For 9 crystals that contain gallium, the maximum zone-centre phonon frequency without LO shift, volume per atom and density given here come from revPBE calculations run in GPAW. Mean atomic masses are taken from the formulas, not from the calculations.

| crystal | max. phonon at Γ, no LO shift (cm⁻¹) | volume per atom (Å³) | mean atomic mass (u) | density (g/cm³) |
|---|---|---|---|---|
| GaBi (zinc blende) | 166.93 | 34.3 | 139 | 6.748 |
| GaSb (zinc blende) | 207.62 | 30.6 | 96 | 5.188 |
| GaInAs2 (P-4m2) | 225.32 | 27.2 | 84 | 5.101 |
| GaAs (zinc blende) | 251.34 | 24.5 | 72 | 4.906 |
| CaGa2P2 (P6_3/mmc) | 315.78 | 22.2 | 48 | 3.616 |
| GaP (zinc blende) | 346.61 | 21.7 | 50 | 3.856 |
| GaN (zinc blende) | 546.88 | 12.3 | 42 | 5.634 |
| GaAlN2 (P3m1) | 687.82 | 11.6 | 31 | 4.461 |
| GaBP2 (P3m1) | 688.70 | 16.6 | 36 | 3.572 |

The volume per atom tends to follow the mean atomic mass: a higher mean atomic mass usually comes with a larger volume per atom. Compare GaP with CaGa2P2: the mean atomic mass is 50 u against 48 u, while the volume per atom is 21.7 Å³ against 22.2 Å³, so the volume per atom of GaP is smaller despite its higher mean atomic mass. In GaN 12.3 Å³, GaP 21.7 Å³, GaAs 24.5 Å³, GaSb 30.6 Å³, GaBi 34.3 Å³, one element moves down its group and the volume per atom rises throughout.